The following table contains calculated values of the surface energy, density of states near the Fermi level and mean nearest-neighbour distance for 11 films that contain hafnium. The calculations were carried out in VASP with PBEsol.

```
crystal,crystal structure,film,surface energy (J/m²),DOS within 0.2 eV of the Fermi level (states/eV per atom),mean nearest-neighbour distance (Å)
Hf3Ti2C5(010),Immm,4.5 Å,2.00,0.2,2.14
ZrHf2CN2(110),I4mm,9.1 Å,1.73,0.2,2.18
ZrHfNbN3(110),I4mm,8.9 Å,1.56,0.4,2.17
HfTiSi2(010),Pmn2_1,13.3 Å,2.85,0.5,2.49
HfTaCN(11-20),R3m,4.7 Å,3.36,0.5,2.15
HfOs(110),CsCl type,11.4 Å,2.87,0.6,2.73
ZrHfN2(010),C2/m,4.7 Å,2.82,0.6,2.10
HfNi(010),Cmcm,9.7 Å,1.89,0.7,2.60
Hf2NiCu(010),Amm2,4.8 Å,2.07,0.9,2.55
HfIr3(111),Cu3Au type,6.8 Å,2.82,1.1,2.71
LuZrHf2(11-20),P-6m2,6.4 Å,1.72,1.2,3.01
```

Within this table, the mean nearest-neighbour distance gives no clear indication of the surface energy. In this set, the surface energy is highest for HfTaCN(11-20) and lowest for ZrHfNbN3(110), with values of 3.36 J/m² and 1.56 J/m².